**Results for films that contain bismuth (ionisation energy and mean nearest-neighbour distance)**

I calculated the ionisation energy and mean nearest-neighbour distance of 13 films that contain bismuth with PBE, using VASP, and the values are collected in the table below.

| crystal | crystal structure | film | ionisation energy (eV) | mean nearest-neighbour distance (Å) |
|---|---|---|---|---|
| AlBiO3(100) | C2/m | 11.8 Å | 5.88 | 1.9663 |
| NbBiO4(010) | P2/c | 17.2 Å | 6.90 | 1.9869 |
| NaBiO2(001) | C2/c | 4.8 Å | 4.76 | 2.1485 |
| Al2BiAs(11-20) | R3m | 8.6 Å | 4.67 | 2.5492 |
| Al4Bi2SbP(11-20) | P3m1 | 10.8 Å | 4.59 | 2.5883 |
| AgBiAsI(11-20) | P3m1 | 4.3 Å | 4.91 | 2.5910 |
| GaInBiAs(11-20) | R3m | 6.7 Å | 4.47 | 2.6058 |
| ZnBi(010) | Pbca | 4.1 Å | 4.27 | 2.6417 |
| NaBiS2(010) | Fdd2 | 8.8 Å | 5.02 | 2.6745 |
| In3BiP2(100) | – | 7 Å, P at the surface | 4.41 | 2.7096 |
| AlInBiSb(11-20) | R3m | 6.9 Å | 4.53 | 2.7604 |
| Lu2Sc2BiSb2As(11-20) | – | 9 Å, As at the surface | 4.06 | 2.8185 |
| Mg3Bi2(11-20) | P-3m1 | 9.4 Å | 4.10 | 2.9379 |

Where the ionisation energy is higher, the mean nearest-neighbour distance is mostly smaller. An exception I noticed is NaBiS2(010): its ionisation energy of 5.02 eV is above the 4.59 eV of Al4Bi2SbP(11-20), but its mean nearest-neighbour distance, 2.6745 Å, is larger than the 2.5883 Å I get for Al4Bi2SbP(11-20).